**Calculated elastic constant C12, volume per atom and transverse speed of sound of crystals with the cubic perovskite structure**

For 12 crystals with the cubic perovskite structure, we calculated the elastic constant C12, volume per atom and transverse speed of sound using r2SCAN+rVV10 as implemented in VASP 6.6.1, and the results are collected here. The mean atomic mass is set by the formula, not by the calculations.

```
crystal  C12 (GPa)  mean atomic mass (u)  volume per atom (Å³)  transverse speed of sound (km/s)
CsCdCl3      22.93                 70.33                  28.5                               2.1
RbCdCl3      21.80                 60.85                  27.8                               2.1
KCdCl3       21.62                 51.57                  27.5                               2.2
KTaSe3       38.22                 91.39                  26.0                               2.5
KTaS3        44.34                 63.25                  22.5                               3.3
KCdF3        35.60                 41.70                  16.8                               2.4
RbNbO3       88.67                 45.27                  13.1                               4.8
KCoF3        87.67                 31.01                  13.0                               2.5
KTaO3        85.12                 53.61                  12.7                               4.4
KNiF3        50.93                 30.96                  12.7                               3.4
KNbO3        82.26                 36.00                  12.7                               5.2
KMgF3        44.45                 24.08                  12.4                               4.1
```

Among these crystals, RbNbO3 has the highest elastic constant C12 (88.67 GPa) and KCdCl3 the lowest (21.62 GPa). As a general tendency, the elastic constant C12 is higher in crystals whose transverse speed of sound is higher. The trend does not hold for KMgF3 and KCoF3. Although KMgF3 has the higher transverse speed of sound (4.1 km/s versus 2.5 km/s), its elastic constant C12 of 44.45 GPa is lower than the 87.67 GPa of KCoF3. The 3 crystals that contain oxygen have a mean elastic constant C12 of 85.35 GPa, compared with 40.84 GPa for the rest.